Below are density and mean nearest-neighbour distance of 8 crystals of space group Pmm2, calculated with revPBE+D3(BJ) using CP2K. The mean atomic mass is not a computed result, it follows from the formula. Calculations like these don't show whether all of these crystals can be made, and some exist only on paper.

| crystal | density (g/cm³) | mean atomic mass (u) | mean nearest-neighbour distance (Å) |
|---|---|---|---|
| GaB3PN3 | 3.24 | 21.9 | 1.5526 |
| AlAgSeO | 4.10 | 57.5 | 2.1641 |
| GaB3SbN3 | 4.45 | 33.2 | 1.5939 |
| AlGaAsN | 4.85 | 46.4 | 2.0895 |
| Ga2In2SbAs2P | 5.35 | 84.0 | 2.5008 |
| GaInSbAs | 5.57 | 95.3 | 2.5823 |
| SrHgPBr | 5.82 | 99.8 | 2.7703 |
| CdHgTeSe | 6.81 | 129.9 | 2.7038 |

CdHgTeSe tops the table in density with 6.81 g/cm³, while GaB3PN3 sits at the bottom with 3.24 g/cm³. A higher density usually goes with a higher mean atomic mass.

GaB3SbN3 breaks the pattern relative to AlAgSeO, with a higher density (4.45 g/cm³ vs 4.10 g/cm³) but a lower mean atomic mass (33.2 u vs 57.5 u). AlAgSeO is less dense than GaB3SbN3 even though its atoms are heavier, because they take up more room: 23.255 Å³ per atom against 12.413 Å³. Density is mean atomic mass over volume per atom, so the larger volume outweighs the extra mass. The density averages 4.18 g/cm³ over the 3 crystals that contain nitrogen and 5.53 g/cm³ over the rest.